**Density, band gap and mean nearest-neighbour distance of crystals that contain sulfur**

HSEsol calculations in the unnamed code gave the density, band gap and mean nearest-neighbour distance listed here for 10 crystals that contain sulfur. No calculation is needed for the mean atomic mass: the formula gives it.

<table>
<tr><th>crystal</th><th>structure</th><th>density (g/cm³)</th><th>mean atomic mass (u)</th><th>band gap (eV)</th><th>mean nearest-neighbour distance (Å)</th></tr>
<tr><td>GaCuS2</td><td>I-42d</td><td>4.474</td><td>49.35</td><td>2.2</td><td>2.28</td></tr>
<tr><td>GaCdCuS3</td><td>Cm</td><td>4.668</td><td>56.98</td><td>1.5</td><td>2.30</td></tr>
<tr><td>GaCuSeS</td><td>Cc</td><td>5.127</td><td>61.08</td><td>1.8</td><td>2.31</td></tr>
<tr><td>LiGaSeS</td><td>I2_12_12_1</td><td>3.705</td><td>46.92</td><td>3.7</td><td>2.34</td></tr>
<tr><td>ScSbS2</td><td>C2/c</td><td>4.171</td><td>57.71</td><td>0.0</td><td>2.55</td></tr>
<tr><td>Sc2BiSbS4</td><td>C2</td><td>4.859</td><td>68.61</td><td>0.0</td><td>2.57</td></tr>
<tr><td>ScBiS2</td><td>C2/c</td><td>5.522</td><td>79.51</td><td>0.0</td><td>2.59</td></tr>
<tr><td>Zr2S</td><td>P6_3/mmc</td><td>6.026</td><td>71.50</td><td>0.0</td><td>2.62</td></tr>
<tr><td>CdS</td><td>rock salt</td><td>6.128</td><td>72.23</td><td>1.1</td><td>2.69</td></tr>
<tr><td>CdSnS2</td><td>P4/mmm</td><td>5.702</td><td>73.81</td><td>0.0</td><td>2.78</td></tr>
</table>

The mean nearest-neighbour distance is largest for CdSnS2, at 2.78 Å, and smallest for GaCuS2, at 2.28 Å. Where the mean nearest-neighbour distance is larger, the mean atomic mass tends to be higher too. Compare LiGaSeS and GaCdCuS3: the mean nearest-neighbour distance is 2.34 Å against 2.30 Å, so larger for LiGaSeS, but the mean atomic mass of LiGaSeS, 46.92 u, is lower than the 56.98 u of GaCdCuS3. A further exception concerns CdS and ScBiS2. Although the mean nearest-neighbour distance of CdS is larger (2.69 Å against 2.59 Å), its mean atomic mass is lower (72.23 u against 79.51 u).